Below are calculated values of maximum atomic spin moment, mean nearest-neighbour distance and density for 6 crystals that contain silver. The calculations used r2SCAN in VASP. The column of mean atomic mass comes from the formula, not from the calculations.

```
crystal,mean atomic mass (u),max. spin moment of an atom (μB),mean nearest-neighbour distance (Å),density (g/cm³)
MnAgSi (half-Heusler),63.6,4.2,2.6000,5.9
CoCuAgIr (P3m1),105.6,2.1,2.6140,12.8
CoAg2Bi (Heusler),120.9,2.0,2.9438,10.2
Co2Cu2Ag (R-3m),70.6,1.9,2.5044,9.4
AlCoAgRu (F-43m),73.7,1.7,2.6320,8.7
VAg2PbO4 (P-6m2),67.2,1.2,2.0915,7.0
```

The mean atomic mass and the mean nearest-neighbour distance tend to rise together. Some crystals do not follow this. CoCuAgIr has a higher mean atomic mass than AlCoAgRu, at 105.6 u against 73.7 u. Yet its mean nearest-neighbour distance is smaller, at 2.6140 Å against 2.6320 Å. CoAg2Bi has the largest mean nearest-neighbour distance in the table, at 2.9438 Å. VAg2PbO4 has the smallest, at 2.0915 Å.